The table lists 8 carbon-doped crystals that contain nitrogen with their substitution energy, distance to the site's neighbours and change in volume per atom. We calculate all values with r2SCAN in the unnamed plane-wave code.

| crystal | crystal structure | defect | substitution energy (eV) | mean distance to neighbours (Å) | change in volume (%) |
|---|---|---|---|---|---|
| W2MoN3 | P-6m2 | C-doped, +2% biaxial strain in the (0001) plane, cell of 24 atoms | -0.95 | 2.19 | 0.84 |
| TiMo7N8 | P3m1 | C-doped, cell of 32 atoms | 1.02 | 2.15 | 0.47 |
| TaNbN2 | P-6m2 | C-doped, cell of 48 atoms | 1.15 | 2.20 | 0.14 |
| Ti2BrN | P-6m2 | C-doped, −1% biaxial strain in the (0001) plane, cell of 36 atoms | 1.65 | 2.18 | 0.15 |
| AlGaAsN | Pmm2 | C-doped, cell of 32 atoms | 1.92 | 2.01 | 0.49 |
| AlIn5N6 | P3m1 | C-doped, cell of 36 atoms | 3.16 | 2.16 | 0.44 |
| AlGa3In2N6 | P3m1 | C-doped, cell of 48 atoms | 3.46 | 1.99 | 0.44 |
| Sc3InN4 | P4/mmm | C-doped, cell of 32 atoms | 3.93 | 2.29 | 0.72 |

C-doped W2MoN3 has the largest change in volume per atom in the table, at 0.84 %. C-doped TaNbN2 has the smallest, at 0.14 %. Compare the change in volume per atom with the distance to the site's neighbours. No clear trend links them in this set. All defects here are neutral, and we take their energies for atoms exchanged with the pure elements.